## Fermi velocity and density of states near the Fermi level for a set of crystals of two elements

For 13 crystals of two elements, the Fermi velocity and density of states near the Fermi level below were computed with rev-vdW-DF2 using VASP 6.6.1. The crystal structures were relaxed beforehand with PBEsol. Unlike the other columns, the mean atomic mass is fixed by the formula.

| crystal | structure | mean Fermi velocity (×10⁵ m/s) | mean atomic mass (u) | DOS within 0.2 eV of the Fermi level (states/eV per atom) |
|---|---|---|---|---|
| MoC | NiAs type | 3.804 | 54.0 | 0.378 |
| Sc3Sn | Cu3Au type | 1.943 | 63.4 | 1.946 |
| NiAg | R-3m | 3.281 | 83.3 | 0.967 |
| TaAl3 | I4/mmm | 3.464 | 65.5 | 0.152 |
| CoGe | R-3m | 3.434 | 65.8 | 0.839 |
| Fe3Sn | Fm-3m | 3.145 | 71.6 | 0.878 |
| Al2Cu | antifluorite | 11.498 | 39.2 | 0.280 |
| FeCo3 | P4/mmm | 3.157 | 58.2 | 1.107 |
| TaW2 | Fmmm | 8.045 | 182.9 | 0.440 |
| Ti2O | CdI2 type | 3.664 | 37.2 | 0.366 |
| TaGe | NiAs type | 5.271 | 126.8 | 0.489 |
| LaC2 | I4/mmm | 7.272 | 54.3 | 0.338 |
| AgF | rock salt | 1.791 | 63.4 | 0.627 |

Sc3Sn has the highest density of states near the Fermi level in the table, 1.946 states/eV per atom, and TaAl3 the lowest, 0.152 states/eV per atom. In most pairs of crystals, the one with the higher Fermi velocity has the lower density of states near the Fermi level. TaW2 goes against this: its Fermi velocity is higher than that of TaAl3 (8.045 ×10⁵ m/s against 3.464 ×10⁵ m/s), yet its density of states near the Fermi level is higher (0.440 states/eV per atom against 0.152 states/eV per atom). NiAg and AgF form one more exception, as NiAg has the higher Fermi velocity of the two (3.281 ×10⁵ m/s and 1.791 ×10⁵ m/s) but a higher density of states near the Fermi level (0.967 states/eV per atom and 0.627 states/eV per atom).